# Table of density and mean nearest-neighbour distance for crystals with the cubic perovskite structure

Listed are 8 crystals with the cubic perovskite structure with their density and mean nearest-neighbour distance, as calculated by PBE in SIESTA. The column of mean atomic mass is derived from the chemical formula alone.

```
crystal  mean atomic mass (u)  density (g/cm³)  mean nearest-neighbour distance (Å)
CsMnF3                  48.97              5.0                                2.353
ZnCuH3                  26.39              5.1                                1.902
ZnInH3                  36.64              5.2                                2.105
SrVO3                   37.31              5.4                                2.090
SrNbO3                  45.70              5.6                                2.202
LiWO3                   47.76              6.7                                2.111
AgMoO3                  50.36              6.9                                2.128
SrTaO3                  63.31              7.8                                2.201
```

The mean atomic mass and the mean nearest-neighbour distance tend to rise together, with a higher mean atomic mass usually accompanied by a larger mean nearest-neighbour distance. An exception is seen for AgMoO3 and SrNbO3: AgMoO3 has the higher mean atomic mass of the two (50.36 u against 45.70 u), yet its mean nearest-neighbour distance is smaller (2.128 Å against 2.202 Å). Likewise, the tendency is not followed by SrTaO3 and CsMnF3. A higher mean atomic mass is found for SrTaO3 than for CsMnF3 (63.31 u and 48.97 u, respectively), while the mean nearest-neighbour distance of SrTaO3, at 2.201 Å, is smaller than that of CsMnF3, at 2.353 Å. At the ends of the range of the mean nearest-neighbour distance stand CsMnF3 (2.353 Å) and ZnCuH3 (1.902 Å). With one element moved down its group and the rest kept, the mean nearest-neighbour distance varies without a consistent direction (SrVO3 2.090 Å, SrNbO3 2.202 Å, SrTaO3 2.201 Å).